Formation energy and density of crystals of two elements from calculation

The formation energy and density shown in the table for 7 crystals of two elements are not measured but computed, using SOGGA11 as implemented in VASP.

\begin{tabular}{lrrr}
\hline
crystal & structure & formation energy (eV/atom) & density (g/cm³) \\
\hline
Hf3N4 & C2/m & -1.709 & 10.646 \\
ThBi & NiAs type & -0.513 & 10.833 \\
ThBi & R-3m & -0.264 & 12.718 \\
Pd2B & I4/mcm & -0.072 & 10.211 \\
VMo7 & P4/mmm & -0.066 & 9.784 \\
Si2Ge & I4\_1/amd & 0.010 & 3.437 \\
Si2Sn & I4\_1/amd & 0.136 & 3.958 \\
\hline
\end{tabular}

The density ranges from 3.437 g/cm³ for Si2Ge up to 12.718 g/cm³ for ThBi (R-3m), so these two crystals mark the lowest and the highest density in the table. Crystals with a higher density tend to have a lower formation energy, although this is a tendency rather than a strict rule. Compare ThBi (R-3m) with Hf3N4: ThBi (R-3m) has the higher density, 12.718 g/cm³ against 10.646 g/cm³, while its formation energy of −0.264 eV/atom is higher than the −1.709 eV/atom of Hf3N4.